We calculate the density and mean nearest-neighbour distance of 11 crystals of two elements with rVV10 in Quantum ESPRESSO, and the table below gives the results. We take the mean atomic mass from the formula, not from the calculations.

```
crystal    structure  density (g/cm³)  mean atomic mass (u)  mean nearest-neighbour distance (Å)
BN           WC type            3.356                    12                                1.835
CdO           P4/nmm            7.484                    64                                2.287
Bi2Te3           R3m            7.286                   160                                3.154
LaSb       rock salt            6.080                   130                                3.289
Ge2C3            R3m            5.165                    36                                1.804
ZrTe2           Pa-3            6.158                   115                                2.956
InAs     zinc blende            5.331                    95                                2.677
CaSi2           R-3m            2.403                    32                                2.627
PbS        rock salt            7.335                   120                                3.003
HfTe2       P6_3/mmc            7.597                   145                                2.941
SnS2       CdI2 type            4.323                    61                                2.621
```

- The density is highest for HfTe2, at 7.597 g/cm³, and lowest for CaSi2, at 2.403 g/cm³.
- We see density and mean atomic mass move together in most rows: a crystal with a higher density usually has a higher mean atomic mass.
- CdO and LaSb go against this tendency. The density of CdO is higher (7.484 g/cm³ against 6.080 g/cm³), yet its mean atomic mass is lower (64 u against 130 u).
- The volume per atom of LaSb is 35.6 Å³, while that of CdO is 14.2 Å³. This difference outweighs the heavier atoms of LaSb and makes it the less dense crystal.
- With almost equal density, 7.484 g/cm³ for CdO and 7.597 g/cm³ for HfTe2, the two crystals still differ clearly in mean atomic mass (64 u and 145 u).
- Averaged over the 3 crystals that contain tellurium, the density is 7.014 g/cm³, against 5.185 g/cm³ for the remaining crystals.